**Calculated maximum atomic spin moments of crystals of four elements**

This report covers 14 crystals of four elements. Their maximum atomic spin moments were obtained from rSCAN calculations carried out in VASP 6.6.1 and are given in the following table. Before the present calculations, PBEsol had been used to relax the crystal structures. The mean atomic mass is included for reference. It is obtained from the formula and does not depend on the calculations.

| crystal | structure | mean atomic mass (u) | max. spin moment of an atom (μB) |
|---|---|---|---|
| GdCoAgB2 | I-4m2 | 69.13 | 6.80 |
| Ba2La2MnO6 | I4/mmm | 63.95 | 3.94 |
| AlGaFe4O8 | F-43m | 32.01 | 3.92 |
| LiFeSbO4 | Pnma | 35.51 | 3.87 |
| LiMnSnO4 | Pmc2_1 | 34.94 | 3.73 |
| NaLiMn2O4 | Pmm2 | 25.48 | 3.70 |
| Ba2Sc2MnO6 | I4/mmm | 46.86 | 3.68 |
| LiFePO4 | Pnma | 22.54 | 3.66 |
| Mn3GaCo3Ge | P4mm | 60.50 | 2.90 |
| MgCr4NiO8 | F-43m | 29.93 | 2.89 |
| Mn6GaSnC2 | P4/mmm | 54.21 | 2.84 |
| HfTiCrN3 | Imm2 | 53.40 | 2.70 |
| AlCoCu4Ag2 | Pmm2 | 69.48 | 1.95 |
| Ca2HfRuO6 | I4/m | 45.57 | 1.45 |

The largest maximum atomic spin moment in the table belongs to GdCoAgB2 (6.80 μB), the smallest to Ca2HfRuO6 (1.45 μB). Within this set of crystals, the maximum atomic spin moment gives no reliable indication of the mean atomic mass. For Ba2La2MnO6 and AlGaFe4O8, the maximum atomic spin moments agree closely, at 3.94 μB and 3.92 μB, whereas the mean atomic masses, 63.95 u and 32.01 u, are clearly distinct.